Energy above the bulk and mean nearest-neighbour distance for a set of sheets that contain hafnium

The energy above the bulk and mean nearest-neighbour distance given below were computed for 9 sheets that contain hafnium at the PET-OMat-S+D3(BJ) level, with UPET used for all runs.

```
crystal            form  energy above the bulk (J/m²)  mean nearest-neighbour distance (Å)
Hf3SeS5    single layer                         0.397                                2.549
ZrHf3Se8   single layer                         0.427                                2.674
Hf2BrN2Cl      2 layers                         0.312                                2.344
ZrHfTeO3       2 layers                         0.487                                2.170
HfBrN          2 layers                         0.323                                2.371
HfW2O8         3 layers                         0.424                                1.825
ZrHfS6     single layer                         0.384                                2.334
HfS3           2 layers                         0.395                                2.328
Hf2Se3S    single layer                         0.404                                2.615
```

The values of mean nearest-neighbour distance show no clear dependence on energy above the bulk here. Of all entries, ZrHf3Se8 has the largest mean nearest-neighbour distance, at 2.674 Å, while HfW2O8 has the smallest mean nearest-neighbour distance, at 1.825 Å.